## Results for crystals of space group Amm2 that contain oxygen: band gaps

Calculations with r2SCAN in the unnamed code gave the band gaps of the 8 crystals of space group Amm2 that contain oxygen shown below. Prior to the calculations, each structure was relaxed using PBE. Mean atomic masses are taken from the formulas, not from the calculations.

| crystal | band gap (eV) | mean atomic mass (u) |
|---|---|---|
| SrLa4PbO8 | 3.40 | 69.89 |
| SrY4PbO8 | 3.40 | 55.60 |
| SrSc4PbO8 | 2.84 | 43.05 |
| Mg2ZnCdO4 | 1.94 | 36.30 |
| SrNd4PbO8 | 1.86 | 71.41 |
| ZrMn2WO8 | 0.52 | 42.74 |
| BaSrTa2O6 | 0.00 | 68.28 |
| BaSrRu2O6 | 0.00 | 52.31 |

The mean atomic mass and the band gap show no evident connection here. The mean atomic mass hardly separates SrSc4PbO8 (43.05 u) from ZrMn2WO8 (42.74 u). Their band gaps, 2.84 eV and 0.52 eV, differ distinctly.